## Formation energy and net spin moment per atom across crystals of three elements

The table collects vdW-DF-C09 results from SIESTA for the formation energy and net spin moment per atom of 10 crystals of three elements.

| crystal | structure | formation energy (eV/atom) | net moment per atom (μB) |
|---|---|---|---|
| Co2NiPd | Pmm2 | 0.08 | 1.1 |
| Mg3VO4 | Pm-3m | -2.68 | 0.0 |
| MnAlNi2 | Heusler | -0.38 | 1.0 |
| BiFeO3 | R3c | -1.46 | 0.0 |
| SrCo2P2 | I4/mmm | -0.92 | 0.1 |
| SrRuO3 | cubic perovskite | -2.13 | 0.3 |
| HfV3N4 | Cmmm | -1.62 | 0.1 |
| Sr3VO4 | Pm-3m | -2.60 | 0.0 |
| CaIr2O6 | P-31m | -1.50 | 0.2 |
| NiH2O2 | P-3m1 | -0.97 | 0.4 |

For the 3 crystals that contain nickel, we find a mean net spin moment per atom of 0.8 μB. The remaining crystals average 0.1 μB. Crystals with a larger net spin moment per atom tend to have a higher formation energy as well, although the trend is not strict. The tendency does not hold for SrRuO3 and BiFeO3. With a net spin moment per atom of 0.3 μB, SrRuO3 exceeds BiFeO3 (0.0 μB) in this respect, but its formation energy of -2.13 eV/atom is lower than that of BiFeO3, which is -1.46 eV/atom.